# Calculated volume per atom, formation energy and net spin moment per atom for crystals of three elements

For 13 crystals of three elements, the volume per atom, formation energy and net spin moment per atom were calculated with PBE in VASP 6.6.1, and the results are collected below. The mean atomic mass needs no calculation of the crystal, since it follows from the formula alone.

| crystal | structure | volume per atom (Å³) | formation energy (eV/atom) | mean atomic mass (u) | net moment per atom (μB) |
|---|---|---|---|---|---|
| Li6Tl3Ni2 | R-3m | 16.31 | -0.12 | 70.2 | 0.000 |
| VRhAs | Pnma | 14.72 | -0.47 | 76.3 | 0.000 |
| YMnGe | Pnma | 19.39 | -0.54 | 72.2 | 0.000 |
| La2NiO4 | Cmce | 13.72 | -2.62 | 57.2 | 0.180 |
| Ta4Co2C | Fd-3m | 14.14 | -0.39 | 122.0 | 0.255 |
| LaMn4Sn2 | I4/mcm | 18.29 | 0.00 | 85.2 | 0.969 |
| MnCrTe2 | P4/mmm | 23.60 | -0.01 | 90.5 | 2.140 |
| V10Si6B | P-31m | 12.64 | -0.63 | 40.5 | 0.000 |
| Mn3Co2Pt5 | P2/m | 14.28 | -0.25 | 125.8 | 1.654 |
| La2AlNi9 | Cmmm | 14.53 | -0.38 | 69.4 | 0.017 |
| Cr2CdBi | Fmmm | 20.52 | 0.46 | 106.3 | 0.048 |
| Ni4SiAs8 | I4_1/a | 17.11 | -0.06 | 66.3 | 0.000 |
| Y2Ga9Ni3 | Cmcm | 16.22 | -0.50 | 70.1 | 0.000 |

Among these crystals, La2NiO4 has the lowest formation energy, -2.62 eV/atom, and Cr2CdBi the highest, 0.46 eV/atom. The volume per atom and the formation energy largely go together: a larger volume per atom usually comes with a higher formation energy. YMnGe and Mn3Co2Pt5 provide a counterexample. The volume per atom of YMnGe is larger (19.39 Å³ against 14.28 Å³), but the formation energy of YMnGe is lower (-0.54 eV/atom against -0.25 eV/atom).

Since PBE usually overestimates volumes a little, the densities obtained with it are usually slightly too low.